Calculated band gaps of crystals that contain magnesium

The table lists band gaps for 6 crystals that contain magnesium, calculated with PBE in FLEUR. Structures used here come from an earlier relaxation with PBEsol. The mean atomic mass follows directly from the composition and is not a calculation result.

| crystal | structure | mean atomic mass (u) | band gap (eV) |
|---|---|---|---|
| Mg5Zn3O8 | I4/mmm | 27.9 | 2.076 |
| Mg5ZnO6 | C2/m | 23.6 | 3.625 |
| MgSnSe2 | R-3m | 75.2 | 0.321 |
| MgPd | CsCl type | 65.4 | 0.000 |
| LiMgBi | P4/nmm | 80.1 | 0.000 |
| NaMgAs | P4/nmm | 40.7 | 1.056 |

Mean atomic mass and band gap tend to move in opposite directions here. Crystals with a higher mean atomic mass mostly show a smaller band gap. MgSnSe2 and MgPd do not follow this tendency. MgSnSe2 has the higher mean atomic mass (75.2 u against 65.4 u), but its band gap is larger (0.321 eV against 0.000 eV).

The band gaps here come from PBE, which usually gives smaller values than measurement.